## Maximum atomic spin moment and band gap on the k-point mesh across crystals of space group P-1 that contain oxygen

What follows is a table of 16 crystals of space group P-1 that contain oxygen. The maximum atomic spin moment and band gap on the k-point mesh in it were calculated at the PBE+U level with VASP. Zero stands for any gap under 0.1 eV.

```
crystal,max. spin moment of an atom (μB),gap on the k-point mesh (eV)
GdWBrO4,6.8,2.8
EuZrGeO5,6.7,1.1
K2Fe2Sn2O7,4.2,2.5
MnBi2O2F5,3.9,1.2
Sr2FeB6O12,3.8,3.9
Fe2B2O5,3.8,3.3
La5FeOs3O16,3.7,0.0
La3CrReO9,2.8,0.9
Sr2CoSe3O9,2.7,3.1
VCoBiO5,2.7,2.5
Li2V3HgO8,1.9,0.9
NbVO2F3,1.9,0.4
NiAg2Mo2O8,1.8,2.2
Ba2NiSe3O9,1.8,3.5
Li3Ni4SnO8,1.8,0.2
KLi4VO5,0.0,2.3
```

In this set, GdWBrO4 has the largest maximum atomic spin moment, 6.8 μB, and KLi4VO5 the smallest, 0.0 μB. There is no clear trend linking maximum atomic spin moment and band gap on the k-point mesh among the entries here. With a maximum atomic spin moment of 6.8 μB for GdWBrO4 and 6.7 μB for EuZrGeO5, the two are close in that respect, yet the band gap on the k-point mesh is quite different (2.8 eV versus 1.1 eV). The mean maximum atomic spin moment is 1.2 μB for the 3 crystals that contain lithium and 3.6 μB for all the others.